The table lists minimum direct gaps for 6 crystals of space group P4/mmm, calculated with WC in SIESTA 5.4.2. Structures used here come from an earlier relaxation with PBE. The mean atomic mass is not a calculated result. It follows from the chemical formula.

| crystal | minimum direct gap (eV) | mean atomic mass (u) |
|---|---|---|
| BaSrTi2O6 | 1.783 | 42 |
| ScAlBi2O6 | 0.946 | 59 |
| BaSrHf2O6 | 3.563 | 68 |
| BaSrZr2O6 | 3.130 | 50 |
| Ba2ZrSnO6 | 2.922 | 58 |
| ZrTiPb2O6 | 1.660 | 65 |

BaSrHf2O6 has the largest minimum direct gap, at 3.563 eV. ScAlBi2O6 has the smallest, at 0.946 eV. In this table, mean atomic mass and minimum direct gap appear unrelated. The minimum direct gap increases steadily through the series BaSrTi2O6 1.783 eV, BaSrZr2O6 3.130 eV, BaSrHf2O6 3.563 eV, in which one element is replaced by the next heavier member of its group.